What follows is a table of maximum zone-centre phonon frequency without LO shift and elastic constant C12 for 13 crystals of space group Im-3m, computed with PET-OMat-S in UPET.

```
crystal	max. phonon at Γ, no LO shift (cm⁻¹)	C12 (GPa)
TiAl3Co4	364	148.8
Al3Ni4Pt	326	180.4
Mn3Co5	300	115.6
Fe4Co3Pd	295	169.1
Fe4Co3Pt	290	157.6
V3Mo5	287	154.0
Fe4Co3Ni	284	163.2
MnNi4Ge3	247	132.4
MnGa4Ir3	238	139.0
Ti5W3	233	141.9
Y3Mg4Sc	230	36.0
ScZn3Ag4	218	75.3
Y3ScAu4	158	73.1
```

As a rough guide, the crystals whose elastic constant C12 is higher are mostly also the ones whose maximum zone-centre phonon frequency without LO shift is higher. Compare Fe4Co3Ni with Mn3Co5: the elastic constant C12 is 163.2 GPa for Fe4Co3Ni and 115.6 GPa for Mn3Co5, so Fe4Co3Ni has the higher elastic constant C12. Even so, its maximum zone-centre phonon frequency without LO shift of 284 cm⁻¹ is lower than the 300 cm⁻¹ of Mn3Co5. Among the 3 crystals that contain scandium, the elastic constant C12 averages 61.5 GPa, while the other crystals average 150.2 GPa. Do not expect a simple trend in Fe4Co3Ni 163.2 GPa, Fe4Co3Pd 169.1 GPa, Fe4Co3Pt 157.6 GPa: a single element moves down its group, but the elastic constant C12 neither rises nor falls throughout. The elastic constant C12 ranges from 36.0 GPa for Y3Mg4Sc up to 180.4 GPa for Al3Ni4Pt.